## Calculated elastic constant C33 and density of crystals that contain nickel

For 13 crystals that contain nickel, I calculated the elastic constant C33 and density with MACE-MPA-0, using MACE. The values are collected below.

```
crystal,C33 (GPa),density (g/cm³)
Fe5Ni (R-3m),93.28,6.80
Al5Ni (R-3c),110.65,3.63
NiMo6Se8 (R-3),144.27,6.91
Zn2GaNi3 (P4/mmm),151.14,8.53
Zn2Ni5Cu (I4/mmm),190.06,8.73
Ga2Ni6B (P-62m),202.51,8.50
AlNiCu2 (P3m1),264.25,7.16
V2CoNiSi2 (P-4m2),267.10,5.58
MgMn2GaNi4 (R-3m),270.38,7.18
CaNiO2 (R-3m),282.47,4.71
Al2Ni3Cu (P-6m2),316.64,6.82
Co2Ni3O5 (R-3m),331.55,6.30
FeNi2PO6 (R3),334.06,5.30
```

Of the crystals listed, Zn2Ni5Cu has the highest density, at 8.73 g/cm³, while Al5Ni has the lowest, at 3.63 g/cm³. In this set of crystals, the elastic constant C33 and the density do not appear to be related in any clear way. For the 3 crystals that contain gallium, the density averages 8.07 g/cm³. The remaining crystals average 6.19 g/cm³. It should be kept in mind that such calculations do not show whether every one of these crystals can be made. Some are known only as hypothetical structures.